## Computed density, shear modulus and elastic constant C44 of crystals that contain platinum

The table below lists the density, shear modulus and elastic constant C44 of 9 crystals that contain platinum, all calculated with PET-OMat-S in UPET.

| crystal | structure | density (g/cm³) | shear modulus (GPa) | C44 (GPa) |
|---|---|---|---|---|
| Ta2PtW | P4/mmm | 18.12 | 77.93 | 93.0 |
| Hf4Pt7Ge6 | Im-3m | 14.41 | 14.74 | 15.6 |
| Ni2CuPt | P-6m2 | 12.43 | 72.66 | 53.2 |
| Al6CoPtIr4 | P4/mmm | 12.09 | 91.33 | 108.0 |
| NiCu3Pt | P3m1 | 10.75 | 26.10 | 31.3 |
| CoNi2PtSi2 | P3m1 | 10.03 | 57.00 | 54.5 |
| CrCd2FePt2 | R3m | 9.72 | 7.22 | 10.2 |
| Mn2CoNi12Pt | I4/mmm | 9.72 | 88.04 | 124.0 |
| Co2NiPtSi8 | R3m | 5.99 | 47.38 | 44.9 |

Crystals with a higher shear modulus mostly show a higher elastic constant C44 as well, with some exceptions. One exception is Ni2CuPt against CoNi2PtSi2: Ni2CuPt has the higher shear modulus (72.66 GPa against 57.00 GPa), yet its elastic constant C44 is lower, at 53.2 GPa compared with 54.5 GPa.